This table contains calculated distance to the site's neighbours and change in volume per atom for 13 point defects in crystals that contain arsenic. Method: PBE+D3(BJ). Program: CP2K.

```
crystal      crystal structure                                               defect  mean distance to neighbours (Å)  change in volume (%)
Ca2AsCl                   P3m1                           Se-doped, cell of 36 atoms                            2.856                 −0.20
GaIn5As6                    Pm                                             16.7% Se                            2.747                  2.82
AlGa5As5P                 P3m1                                               20% Te                            2.709                  5.99
AlIn7As6P2                  Pm                                             8.33% Ge                            2.634                  0.03
Ga2SbAs                    R3m                           Se-doped, cell of 28 atoms                            2.630                  1.48
Cd2AsCl                    R3m    12.5% S, +2.4% biaxial strain in the (0001) plane                            2.609                 −0.51
GaIn3AsP3                 Pmm2                                             16.7% Cd                            2.560                 −0.54
Ga2In3As2P3                 Cm                           Ge-doped, cell of 30 atoms                            2.546                  0.84
AlInAsP                   Pmm2       25% S, −1.5% biaxial strain in the (001) plane                            2.536                  0.89
Ga4SbAs3                 P-43m                                              8.33% S                            2.495                  0.36
Al2B3As5                    C2                                             16.7% Ge                            2.458                  5.33
ZnGeAs2                  I-42d                                             12.5% Cu                            2.374                 −0.79
AlBAsN                      Cm  11.1% Sn, −1.5% biaxial strain in the (10-10) plane                            2.209                  0.82
```

Sorting the entries by change in volume per atom does not bring the distance to the site's neighbours into any clear order. Across the table, the change in volume per atom ranges from −0.79 % for ZnGeAs2 with 12.5% Cu to 5.99 % for AlGa5As5P with 20% Te.